A survey of density of states near the Fermi level, surface energy and band gap in films with (110) faces

For 10 films with (110) faces, we collect here the density of states near the Fermi level, surface energy and band gap as calculated with PBE using ABINIT.

| crystal | crystal structure | film | DOS within 0.2 eV of the Fermi level (states/eV per atom) | surface energy (J/m²) | band gap (eV) |
|---|---|---|---|---|---|
| Pt(110) | fcc | 5.6 Å | 1.99 | 1.900 | 0.000 |
| K(110) | bcc | 18.7 Å | 0.88 | 0.103 | 0.000 |
| TiVSi4(110) | F222 | 6.1 Å | 0.87 | 2.342 | 0.000 |
| TaC(110) | rock salt | 4.8 Å | 0.67 | 3.427 | 0.000 |
| W2MoSi6(110) | Fmmm | 3.9 Å | 0.58 | 2.442 | 0.000 |
| Li(110) | bcc | 12.1 Å | 0.52 | 0.495 | 0.000 |
| Sn(110) | fcc | 6.8 Å | 0.43 | 0.223 | 0.000 |
| SrSi2(110) | I4_1/amd | 4.7 Å | 0.36 | 0.612 | 0.000 |
| KTl2Bi(110) | Heusler | 11.5 Å | 0.27 | 0.225 | 0.000 |
| ScP(110) | rock salt | 11.3 Å | 0.24 | 1.525 | 0.000 |

Among these crystals, TaC(110) has the highest surface energy at 3.427 J/m², while K(110) has the lowest at 0.103 J/m². No obvious connection between the density of states near the Fermi level and the surface energy emerges from these values.